The table below lists the calculated mean nearest-neighbour distance, lattice parameter c and bulk modulus of 6 crystals of space group P6/mmm that contain hydrogen, obtained with PBEsol in the unnamed code.

| crystal | mean nearest-neighbour distance (Å) | c (Å) | bulk modulus (GPa) |
|---|---|---|---|
| LaH2F | 2.350 | 4.614 | 59.4 |
| ThV2H2 | 2.097 | 4.032 | 125.8 |
| ThCu2H2 | 2.017 | 3.819 | 127.5 |
| ThPd2H2 | 1.963 | 3.575 | 147.0 |
| ThCo2H2 | 1.931 | 3.630 | 161.2 |
| ThNi2H2 | 1.888 | 3.487 | 148.7 |

- There is a general trend for the bulk modulus to be lower where the mean nearest-neighbour distance is larger.
- Not every crystal follows this pattern. Compare ThCo2H2 and ThNi2H2, whose mean nearest-neighbour distance values are 1.931 Å and 1.888 Å, respectively. Although the mean nearest-neighbour distance of ThCo2H2 is larger, its bulk modulus (161.2 GPa) is higher than that of ThNi2H2 (148.7 GPa).
- Among these crystals, LaH2F has the largest mean nearest-neighbour distance at 2.350 Å, while ThNi2H2 has the smallest at 1.888 Å.